Crystals of two elements compared by mean nearest-neighbour distance, formation energy and density

The table below gives the mean nearest-neighbour distance, formation energy and density of 8 crystals of two elements, calculated with r2SCAN in the unnamed plane-wave code. Do not confuse the mean atomic mass with the calculated values. It is taken from the formula.

| crystal | mean nearest-neighbour distance (Å) | formation energy (eV/atom) | density (g/cm³) | mean atomic mass (u) |
|---|---|---|---|---|
| NbIn (R-3m) | 2.9405 | 0.204 | 8.27 | 103.86 |
| CuAg3 (Cu3Au type) | 2.8217 | 0.088 | 10.12 | 96.79 |
| Ta3W5 (Im-3m) | 2.7790 | −0.099 | 18.37 | 182.76 |
| Al4W5 (P-3m1) | 2.6114 | 0.156 | 12.36 | 114.13 |
| SnS2 (Fd-3m) | 2.5778 | −0.515 | 4.27 | 60.94 |
| Cr3Sn (P6_3/mmc) | 2.4501 | 0.462 | 8.08 | 68.67 |
| Rh2P (antifluorite) | 2.3845 | −0.846 | 9.42 | 78.93 |
| MgH2 (Pbcn) | 1.9081 | −0.262 | 1.47 | 8.77 |

A larger mean nearest-neighbour distance usually goes with a higher mean atomic mass in this table. This is a tendency, and it has exceptions. NbIn and Ta3W5 run against this: NbIn has the larger mean nearest-neighbour distance (2.9405 Å against 2.7790 Å), yet its mean atomic mass is lower (103.86 u against 182.76 u). Look also at CuAg3 and Al4W5. The mean nearest-neighbour distance is larger for CuAg3, with 2.8217 Å against 2.6114 Å for Al4W5. The mean atomic mass of CuAg3, however, is lower: 96.79 u for CuAg3 against 114.13 u for Al4W5.